Below are elastic constant C44 and bulk modulus of 8 crystals of space group P-6m2. All values come from PBEsol calculations run in the unnamed code.

| crystal | C44 (GPa) | bulk modulus (GPa) |
|---|---|---|
| TaW2C3 | 232 | 371.48 |
| NbMo3N4 | 252 | 369.00 |
| Ru6WMo | 187 | 334.50 |
| RuMoGe | 76 | 255.49 |
| TiAgPt2 | 39 | 183.81 |
| Ti4AlSiN2 | 147 | 178.49 |
| Ti12GaIn2Sn | 42 | 122.64 |
| Ba2Ag2AsP | 31 | 55.71 |

The bulk modulus and the elastic constant C44 tend to rise together, with some exceptions. TaW2C3 and NbMo3N4 run against this: TaW2C3 has the higher bulk modulus (371.48 GPa against 369.00 GPa), yet its elastic constant C44 is lower, 232 GPa against 252 GPa. NbMo3N4 has the highest elastic constant C44 (252 GPa), Ba2Ag2AsP the lowest (31 GPa).